## Reading a table of crystals that contain tungsten: Poisson's ratio and elastic constant C44

For this exercise we take 7 crystals that contain tungsten and tabulate their Poisson's ratio and elastic constant C44. Every value was calculated with PBE, using VASP 6.6.1.

<table>
<tr><th>crystal</th><th>Poisson's ratio</th><th>C44 (GPa)</th></tr>
<tr><td>WC (wurtzite)</td><td>0.388</td><td>37</td></tr>
<tr><td>Ru2W (P-3m1)</td><td>0.370</td><td>57</td></tr>
<tr><td>K2WCl6 (Fm-3m)</td><td>0.298</td><td>7</td></tr>
<tr><td>Rb2WBr6 (Fm-3m)</td><td>0.295</td><td>6</td></tr>
<tr><td>WO3 (ReO3 type)</td><td>0.270</td><td>68</td></tr>
<tr><td>NbW2 (I4/mmm)</td><td>0.306</td><td>104</td></tr>
<tr><td>WSn2 (P6_222)</td><td>0.284</td><td>59</td></tr>
</table>

Setting the elastic constant C44 against the Poisson's ratio, we find no consistent pattern in these crystals.